The following Fermi velocity and density of states near the Fermi level of 16 crystals of two elements were calculated with GPAW at the WC level. The geometries were relaxed with PBEsol prior to these calculations. The mean atomic mass needs no calculation of the crystal and is derived from the formula alone.

```
crystal,structure,mean atomic mass (u),mean Fermi velocity (×10⁵ m/s),DOS within 0.2 eV of the Fermi level (states/eV per atom)
TiC2,P6/mmm,24.0,4.8,0.34
TiN,rock salt,30.9,7.2,0.41
Al3Co,P4/mmm,35.0,5.8,0.45
VP,NiAs type,41.0,2.4,0.61
Na3In,I4/mmm,45.9,5.7,0.55
MoP,WC type,63.5,6.2,0.39
NiGe,zinc blende,65.7,7.9,0.52
CoSe,NiAs type,69.0,3.2,0.92
TiRh,WC type,75.4,2.7,1.46
Co3Ir,P-6m2,92.3,2.6,1.27
Co3Ir,Pmm2,92.3,2.6,1.20
Ba2N,R-3m,96.2,2.8,0.67
PtRu3,Imm2,124.6,3.9,1.07
InHg2,I4/mmm,172.0,13.1,0.35
PdPt3,Cu3Au type,172.9,3.2,1.73
InPb2,I4/mmm,176.4,11.9,0.54
```

The Fermi velocity of InHg2, 13.1 ×10⁵ m/s, is the highest Fermi velocity listed, while that of VP, 2.4 ×10⁵ m/s, is the lowest Fermi velocity. As a rule, though not strictly, the density of states near the Fermi level falls as the Fermi velocity rises in this table. InPb2 and TiC2 go against this tendency: InPb2 has the higher Fermi velocity (11.9 ×10⁵ m/s against 4.8 ×10⁵ m/s), yet its density of states near the Fermi level is higher (0.54 states/eV per atom against 0.34 states/eV per atom). The same deviation occurs for PdPt3 and VP. With a Fermi velocity of 3.2 ×10⁵ m/s against 2.4 ×10⁵ m/s, PdPt3 has the higher Fermi velocity, while its density of states near the Fermi level (1.73 states/eV per atom) is higher than that of VP (0.61 states/eV per atom). Averaged over the 3 crystals that contain indium, the Fermi velocity is 10.2 ×10⁵ m/s, compared with 4.3 ×10⁵ m/s for the rest.